**Results: density, elastic constant C33 and Young's modulus for crystals of space group P3m1**

The table below lists the density, elastic constant C33 and Young's modulus of 14 crystals of space group P3m1, which I calculated with PET-OMat-S+D3(BJ) in UPET.

```
crystal         density (g/cm³)  C33 (GPa)  Young's modulus (GPa)
MgSiN2                      3.1        341                 222.00
MgGeN2                      4.3        299                 185.07
MgSnN2                      5.0        201                 154.55
Pt4SeS7                     8.5         51                 111.21
Al3Ga3As5P                  4.3        144                 103.81
AlInAsP                     4.3        138                  82.64
Mo4Te4Se3S                  7.5         67                  81.39
Ga5InBi3As3                 6.4         96                  58.83
MgZn2CdSe2S2                4.4        110                  57.09
ZnHg2SeS2                   6.8        102                  48.94
Al6Ga2Te2Se3S3              3.8         38                  47.31
Al3Ga5Te2Se3S3              4.3         37                  46.56
Bi3Te2Se                    8.2         46                  42.36
AlGa2InTe4                  5.3         36                  37.49
```

As a rule in this table, a higher Young's modulus goes together with a higher elastic constant C33. Pt4SeS7 and MgZn2CdSe2S2 go against this. Pt4SeS7 has the higher Young's modulus of the two, 111.21 GPa compared with 57.09 GPa, but its elastic constant C33, 51 GPa, is lower than the 110 GPa of MgZn2CdSe2S2. The elastic constant C33 drops steadily down the group: MgSiN2 341 GPa, MgGeN2 299 GPa, MgSnN2 201 GPa.

I keep in mind that calculations like these say nothing about whether each crystal can be made, and some exist only on paper.